Below are the density of states near the Fermi level and substitution energy of 9 arsenic-doped crystals, all calculated with PBEsol using Quantum ESPRESSO.

```
crystal,crystal structure,defect,DOS within 0.4 eV of the Fermi level (states/eV per atom),substitution energy (eV)
Ga4SiPb,R3m,"As-doped, cell of 24 atoms",0.4,-0.388
In4CN3,Pm-3m,"As-doped, cell of 32 atoms",0.3,-0.848
Zr2CuSb3,P-4m2,"As-doped, cell of 24 atoms",0.6,-0.163
GeSb2Te4,R-3m,"As-doped, cell of 28 atoms",0.4,0.037
Ge4Sn,R3m,"As-doped, cell of 30 atoms",0.1,0.281
Si7C,R3,"As-doped, cell of 32 atoms",0.2,0.740
LaIrSi3,I4mm,"As-doped, cell of 25 atoms",0.3,0.029
ZrCuSi2,P4/nmm,"As-doped, cell of 32 atoms",0.3,-0.416
Hf4CN2,I-4m2,"As-doped, cell of 35 atoms",0.5,4.419
```

At the top of the substitution energy range is As-doped Hf4CN2 with 4.419 eV, and at the bottom is As-doped In4CN3 with -0.848 eV. In this table, the density of states near the Fermi level and the substitution energy show no clear relation. For the crystals that contain carbon, 3 in all, the mean substitution energy comes to 1.437 eV, against -0.103 eV for the remaining ones. The defects carry no charge, and each energy is for exchange of atoms with the pure elements.